Below we give the ionisation energy, minimum direct gap and electron affinity for 8 films with (101) faces, as calculated with LAK in VASP. The crystal structures come from a prior relaxation with PBEsol.

| crystal | crystal structure | film | ionisation energy (eV) | minimum direct gap (eV) | electron affinity (eV) |
|---|---|---|---|---|---|
| GaTlTe2(101) | I4/mcm | 5.3 Å | 5.0 | 1.086 | 3.9 |
| NaMgAs(101) | P4/nmm | 11.2 Å | 5.0 | 0.943 | 4.2 |
| Ge3Se2O4(101) | – | 7 Å, Se at the surface | 5.5 | 1.276 | 4.4 |
| PtS(101) | P4_2/mmc | 12.1 Å | 5.5 | 1.009 | 4.7 |
| Ge3S2O4(101) | – | 7 Å, S at the surface | 6.6 | 1.647 | 5.0 |
| Ti2SeO3(101) | – | 10 Å, Se at the surface | 6.7 | 1.324 | 5.5 |
| TiO2(101) | – | 10 Å, O at the surface | 7.2 | 2.630 | 4.5 |
| GeO2(101) | – | 7 Å, O at the surface | 7.8 | 3.079 | 4.7 |

The ionisation energy and the electron affinity follow a common trend: where the ionisation energy is higher, the electron affinity is usually larger too. TiO2(101) and Ge3S2O4(101) illustrate a departure: the ionisation energy is 7.2 eV for TiO2(101) and 6.6 eV for Ge3S2O4(101), but the electron affinity of TiO2(101) (4.5 eV) is smaller than that of Ge3S2O4(101) (5.0 eV).